### Mean nearest-neighbour distance, density of states near the Fermi level and formation energy of crystals that contain phosphorus

r2SCAN-L calculations in VASP 6.6.1 supply the mean nearest-neighbour distance, density of states near the Fermi level and formation energy for the 7 crystals that contain phosphorus of this table.

| crystal | mean nearest-neighbour distance (Å) | DOS within 0.2 eV of the Fermi level (states/eV per atom) | formation energy (eV/atom) |
|---|---|---|---|
| In4PN3 (P3m1) | 2.2169 | 0.083 | -0.0411 |
| Al4PN3 (P3m1) | 1.9413 | 0.035 | -1.1211 |
| AlP (WC type) | 2.5505 | 0.304 | -0.1246 |
| AlGaInP3 (I4mm) | 2.4346 | 0.281 | -0.1727 |
| GeSnP2 (I-42d) | 2.4634 | 0.185 | 0.1650 |
| AlP (rock salt) | 2.5172 | 0.314 | -0.3670 |
| B4PN3 (P3m1) | 1.6134 | 0.032 | -0.6230 |

The density of states near the Fermi level and the mean nearest-neighbour distance mostly rise together across the table. Compared with GeSnP2, AlGaInP3 has the higher density of states near the Fermi level (0.281 states/eV per atom against 0.185 states/eV per atom) and still the smaller mean nearest-neighbour distance (2.4346 Å against 2.4634 Å).